## Debye temperature, bulk modulus, mean nearest-neighbour distance and Poisson's ratio: results for crystals that contain zirconium

Below are 13 crystals that contain zirconium with their Debye temperature, bulk modulus, mean nearest-neighbour distance and Poisson's ratio. We computed them with PET-OMat-S, using UPET. Some of these crystals exist only on paper. The calculations do not show whether they can all be made.

\begin{tabular}{lrrrr}
\hline
crystal & elastic Debye temperature (K) & bulk modulus (GPa) & mean nearest-neighbour distance (Å) & Poisson's ratio \\
\hline
ZrTiAl6 (P4/nmm) & 572.9 & 102.0 & 2.7900 & 0.21 \\
ZrHf2MoC4 (C2/m) & 597.7 & 250.7 & 2.2636 & 0.21 \\
ZrTiVSi6 (P2) & 622.6 & 141.9 & 2.5397 & 0.22 \\
Zr4Co4BiSb3 (P-43m) & 373.1 & 116.7 & 2.6430 & 0.23 \\
Zr3CN2 (P-3m1) & 640.4 & 225.4 & 2.3004 & 0.24 \\
Zr3CN2 (P6\_3/mmc) & 640.0 & 225.5 & 2.3033 & 0.24 \\
Zr3Hf2NbN6 (P3m1) & 558.9 & 246.9 & 2.2646 & 0.26 \\
Zr3V2MoSi3 (Amm2) & 469.8 & 155.2 & 2.6175 & 0.28 \\
Sc2Zr4GaTe2 (Amm2) & 323.9 & 95.8 & 2.8588 & 0.28 \\
ZrMoN2 (P-6) & 602.0 & 261.7 & 2.1099 & 0.29 \\
ZrCuPb (P6\_3/mmc) & 263.7 & 95.7 & 2.8121 & 0.29 \\
Zr2SiN4 (Imma) & 560.6 & 188.2 & 2.0051 & 0.32 \\
Zr3TiRe8 (P3m1) & 269.5 & 248.6 & 2.7459 & 0.38 \\
\hline
\end{tabular}

The largest mean nearest-neighbour distance is found for Sc2Zr4GaTe2 (2.8588 Å), the smallest mean nearest-neighbour distance for Zr2SiN4 (2.0051 Å). The bulk modulus and the mean nearest-neighbour distance mostly run against each other: a higher bulk modulus usually means a smaller mean nearest-neighbour distance. Compare Zr3TiRe8 and Zr2SiN4. Zr3TiRe8 has a higher bulk modulus (248.6 GPa, against 188.2 GPa for Zr2SiN4), but a larger mean nearest-neighbour distance (2.7459 Å, against 2.0051 Å). Zr3Hf2NbN6 and Zr3TiRe8 match closely in bulk modulus, at 246.9 GPa and 248.6 GPa. In mean nearest-neighbour distance they differ clearly, at 2.2646 Å and 2.7459 Å.